The following entries cover 9 sheets that contain zinc. Their ionisation energy, minimum direct gap and in-plane Young's modulus are calculated values, obtained with PBEsol in VASP 6.6.1.

| crystal | ionisation energy (eV) | minimum direct gap (eV) | in-plane Young's modulus (N/m) |
|---|---|---|---|
| ZnAl2O4 | 4.7 | 1.67 | 85.11 |
| ZnCl2 | 7.7 | 4.62 | 38.57 |
| ZnCdCl4 | 7.8 | 4.12 | 32.20 |
| ZnCdBr4 | 7.0 | 3.39 | 30.35 |
| ZnCdI4 | 6.1 | 2.21 | 27.77 |
| CaZnBr4 | 7.3 | 3.39 | 26.51 |
| ZnSiBr6 | 6.7 | 2.42 | 24.77 |
| ZnGeBr6 | 6.9 | 1.54 | 21.86 |
| ZnHgCl4 | 7.4 | 2.59 | 18.97 |

At one end of the range stands ZnCdCl4, with an ionisation energy of 7.8 eV. At the other stands ZnAl2O4, with 4.7 eV. As a rule, though not without exceptions, the crystals whose ionisation energy is higher also have the larger minimum direct gap. The tendency does not hold for ZnGeBr6 and ZnCdI4. With an ionisation energy of 6.9 eV, ZnGeBr6 exceeds ZnCdI4 (6.1 eV), while its minimum direct gap of 1.54 eV is smaller than the 2.21 eV of ZnCdI4.